Calculated substitution energy, distance to the site's neighbours, density of states near the Fermi level and change in volume per atom for a set of nitrogen-doped crystals

The table below collects the substitution energy, distance to the site's neighbours, density of states near the Fermi level and change in volume per atom of 16 nitrogen-doped crystals, all of which were calculated at the PBEsol level with VASP.

| crystal | crystal structure | defect | substitution energy (eV) | mean distance to neighbours (Å) | DOS within 0.4 eV of the Fermi level (states/eV per atom) | change in volume (%) |
|---|---|---|---|---|---|---|
| HfB2 | P6/mmm | N-doped, cell of 24 atoms | 3.5 | 1.8259 | 0.197 | -0.6 |
| PtRuO4 | Cmmm | N-doped, cell of 24 atoms | 2.0 | 1.9121 | 0.525 | 0.1 |
| WSiC2 | P3m1 | N-doped, −0.5% biaxial strain in the (0001) plane, cell of 32 atoms | -1.7 | 1.9213 | 0.351 | 0.2 |
| PtIrO4 | Cmmm | N-doped, cell of 24 atoms | 1.7 | 1.9428 | 0.517 | -0.2 |
| LaTi2BiO6 | R32 | N-doped, cell of 30 atoms | 2.2 | 1.9456 | 0.425 | 0.1 |
| Si4PbC5 | P3m1 | N-doped, cell of 30 atoms | -0.5 | 1.9500 | 0.074 | -0.6 |
| SrPd3O4 | Pm-3n | N-doped, cell of 32 atoms | 2.9 | 1.9728 | 0.303 | 0.0 |
| Rh3Pb2S2 | R-3m | N-doped, cell of 28 atoms | 2.2 | 2.0077 | 0.469 | -1.7 |
| Si2GeC | R3m | N-doped, cell of 32 atoms | -0.3 | 2.0425 | 0.212 | 0.6 |
| Al2Mo3C | P4_132 | N-doped, cell of 24 atoms | -0.9 | 2.1275 | 0.687 | -0.4 |
| Re2C | P6_3/mmc | N-doped, cell of 24 atoms | -0.2 | 2.1596 | 0.253 | -0.1 |
| WMoC2 | Pmm2 | N-doped, cell of 32 atoms | -1.4 | 2.1888 | 0.154 | -0.2 |
| Ta3NbC3 | R3m | N-doped, cell of 28 atoms | -1.1 | 2.1926 | 0.315 | -0.4 |
| Zr2AlC | P6_3/mmc | N-doped, cell of 32 atoms | -2.3 | 2.2606 | 0.383 | -0.7 |
| Hf4BC3 | Pm-3m | N-doped, cell of 32 atoms | -3.8 | 2.2768 | 0.215 | -1.1 |
| ZrTaC2 | R-3m | N-doped, cell of 28 atoms | -1.6 | 2.2879 | 0.280 | -0.4 |

In most of these crystals a higher substitution energy is matched by a smaller distance to the site's neighbours, although this holds as a tendency rather than a rule. One departure from the trend concerns N-doped Re2C and N-doped WSiC2. Although the substitution energy of N-doped Re2C is higher, at -0.2 eV compared with -1.7 eV, its distance to the site's neighbours is larger, 2.1596 Å against 1.9213 Å. Of the crystals in the table, N-doped HfB2 has the highest substitution energy, at 3.5 eV, while N-doped Hf4BC3 has the lowest, at -3.8 eV. Throughout, the defects are taken to be neutral, and their energies are referred to the pure elements with which atoms are exchanged.